### Table of densities of states near the Fermi level for crystals that contain aluminium

This entry covers 7 crystals that contain aluminium. Their densities of states near the Fermi level were calculated with r2SCAN, using VASP 6.6.1. The geometries used here come from an earlier relaxation with PBEsol. The mean atomic mass is not a calculated result. It follows from the formula.

```
crystal             mean atomic mass (u)  DOS within 0.2 eV of the Fermi level (states/eV per atom)
AlCuRu2 (Pmn2_1)                   73.17                                                       0.86
Cr6AlGa (Pm-3)                     51.09                                                       0.66
La2AlAs3 (P-6m2)                   88.26                                                       0.36
AlGaB2As4 (Pmm2)                   52.25                                                       0.28
Al5Rh4Ir (P4/m)                    73.88                                                       0.24
AlMoB (Cmcm)                       44.58                                                       0.21
Al2Ga3Sb3N2 (Imm2)                 65.64                                                       0.14
```

No clear link between density of states near the Fermi level and mean atomic mass appears here.